With PET-MAD-S 1.6+D3(BJ) in UPET, the elastic constant C13 and maximum zone-centre phonon frequency without LO shift were calculated for 7 crystals of space group R-3m. The table collects the results.

| crystal | C13 (GPa) | max. phonon at Γ, no LO shift (cm⁻¹) |
|---|---|---|
| KCoO2 | 67 | 562 |
| CsYF4 | 33 | 472 |
| NaPF4 | 45 | 448 |
| BaSr3F8 | 50 | 358 |
| CdPtCl6 | 8 | 342 |
| SrCaI2F2 | 10 | 268 |
| Sb2Te3 | 19 | 180 |

The highest elastic constant C13 in the table belongs to KCoO2, at 67 GPa, and the lowest to CdPtCl6, at 8 GPa. On the whole, elastic constant C13 follows maximum zone-centre phonon frequency without LO shift: where the maximum zone-centre phonon frequency without LO shift is higher, the elastic constant C13 tends to be higher. Against this tendency, CsYF4 has a higher maximum zone-centre phonon frequency without LO shift than BaSr3F8 (472 cm⁻¹ against 358 cm⁻¹) but a lower elastic constant C13 (33 GPa against 50 GPa).